Computed distance to the site's neighbours, change in volume per atom and density of states near the Fermi level of point defects in crystals that contain tantalum

Collected below are the distance to the site's neighbours, change in volume per atom and density of states near the Fermi level of 12 point defects in crystals that contain tantalum, obtained from r2SCAN+D3(BJ) calculations carried out with VASP 6.6.1.

```
crystal	crystal structure	defect	mean distance to neighbours (Å)	change in volume (%)	DOS within 0.4 eV of the Fermi level (states/eV per atom)
TaMoSe3S	P3m1	8.33% P	2.4444	-0.6	0.341
TaWSe2S2	P3m1	Cl-doped, cell of 24 atoms	2.5077	-1.3	0.365
TaWSeS3	P3m1	P-doped, cell of 36 atoms	2.4114	-0.3	0.416
HfTaTe4	P-3m1	Bi-doped, cell of 24 atoms	3.0035	2.9	0.442
TaWS4	P-6m2	V-doped, cell of 24 atoms	2.3765	-0.2	0.439
TaMoSe2S2	P-6m2	Cl-doped, cell of 24 atoms	2.5805	0.3	0.280
TaMo3S8	P-6m2	Br-doped, cell of 36 atoms	2.6231	0.3	0.306
HfTaSnSe6	P3m1	Bi-doped, cell of 36 atoms	2.7950	1.1	0.284
TaMoS4	P-6m2	Cl-doped, cell of 24 atoms	2.4976	-0.6	0.414
ZrHfTa2Se8	P2/m	12.5% As	2.6067	-0.2	0.302
TaS2	CdI2 type	25% Bi	2.6825	10.8	0.330
TaMoSe4	P-3m1	Cl-doped, cell of 36 atoms	2.5338	-0.6	0.299
```

A larger change in volume per atom generally goes along with a larger distance to the site's neighbours in this table. A comparison of V-doped TaWS4 with Cl-doped TaWSe2S2 runs the other way. With -0.2 % against -1.3 %, the change in volume per atom of V-doped TaWS4 is larger, while its distance to the site's neighbours, 2.3765 Å against 2.5077 Å, is smaller. Of the crystals listed, TaS2 with 25% Bi has the largest change in volume per atom, at 10.8 %, and Cl-doped TaWSe2S2 the smallest, at -1.3 %. A mean change in volume per atom of -0.2 % holds for the 7 crystals that contain selenium, and one of 2.6 % for all other entries.